## Calculated maximum zone-centre phonon frequency without LO shift, volume per atom, density and minimum optical phonon frequency of crystals of space group P4/mmm

The table below lists the maximum zone-centre phonon frequency without LO shift, volume per atom, density and minimum optical phonon frequency of 11 crystals of space group P4/mmm, which I calculated with PBE+D3(BJ) in CP2K.

| crystal | max. phonon at Γ, no LO shift (cm⁻¹) | volume per atom (Å³) | density (g/cm³) | min. optical phonon at Γ (cm⁻¹) |
|---|---|---|---|---|
| KInSn2O6 | 779.12 | 13.490 | 6.00 | -170.4 |
| RbPbIBr2 | 106.48 | 43.921 | 4.38 | -35.3 |
| Ag2BrCl | 160.58 | 22.336 | 6.15 | 28.8 |
| CsRbCl2 | 131.32 | 33.390 | 3.60 | 33.4 |
| SrCaGe2O6 | 731.91 | 11.140 | 5.50 | 95.7 |
| RbTlSn2I6 | 122.78 | 47.181 | 4.54 | -55.8 |
| CsRbI2 | 76.45 | 45.557 | 4.30 | 36.2 |
| RbSnIBr2 | 87.09 | 41.643 | 3.91 | -30.8 |
| AgAu | 169.97 | 16.943 | 14.94 | 101.9 |
| Al2AsN | 490.06 | 13.531 | 4.38 | -316.2 |
| RbGeIBr2 | 76.87 | 35.380 | 4.18 | -60.6 |

KInSn2O6 has the highest maximum zone-centre phonon frequency without LO shift in the table, at 779.12 cm⁻¹, while the lowest maximum zone-centre phonon frequency without LO shift, 76.45 cm⁻¹, belongs to CsRbI2. In general, the volume per atom is smaller where the maximum zone-centre phonon frequency without LO shift is higher, though not in every case.

This does not hold for RbTlSn2I6 and RbGeIBr2. Although the maximum zone-centre phonon frequency without LO shift of RbTlSn2I6 is higher (122.78 cm⁻¹ compared with 76.87 cm⁻¹), its volume per atom of 47.181 Å³ is larger than the 35.380 Å³ of RbGeIBr2. The mean maximum zone-centre phonon frequency without LO shift is 100.17 cm⁻¹ among the 6 crystals that contain rubidium and 466.33 cm⁻¹ among the others. Following common practice, I report imaginary phonon frequencies as negative numbers in the table. Any such value indicates that the structure is not stable in this form.